Calculated estimated Vickers hardness, formation energy and transverse speed of sound of crystals that contain aluminium

For each of 11 crystals that contain aluminium, the table records the estimated Vickers hardness, formation energy and transverse speed of sound as calculated with PET-OMat-S in UPET 0.3.1.

| crystal | structure | estimated Vickers hardness (GPa) | formation energy (eV/atom) | transverse speed of sound (km/s) |
|---|---|---|---|---|
| Al2GaIn4B3Sb10 | C2 | 4 | 0.15 | 2.2 |
| Al3In2As5 | R3m | 5 | -0.35 | 2.7 |
| Al2GaIn3As3P3 | P31m | 5 | -0.31 | 2.7 |
| Al4SbAs2P | Pm | 5 | -0.40 | 3.2 |
| Al2InAsP2 | Imm2 | 6 | -0.46 | 3.2 |
| Al2Ga2SbAsP2 | P-4 | 6 | -0.37 | 3.2 |
| Al4InAs2P3 | Cm | 6 | -0.49 | 3.4 |
| Al3Ga3As5P | P3m1 | 6 | -0.41 | 3.1 |
| Al6AsP5 | C222 | 7 | -0.60 | 4.2 |
| Al2InB3As6 | Cm | 7 | 0.08 | 3.2 |
| Al6P5N | P31m | 8 | -0.69 | 4.5 |

The formation energy ranges from -0.69 eV/atom for Al6P5N to 0.15 eV/atom for Al2GaIn4B3Sb10. The transverse speed of sound and the formation energy broadly move in opposite directions: where the former is higher, the latter is usually lower. One exception is Al2InB3As6: its transverse speed of sound of 3.2 km/s is higher than the 3.1 km/s of Al3Ga3As5P, but its formation energy, 0.08 eV/atom, is higher than that of Al3Ga3As5P, -0.41 eV/atom. The 8 crystals that contain phosphorus have a mean formation energy of -0.47 eV/atom, against -0.04 eV/atom for the others.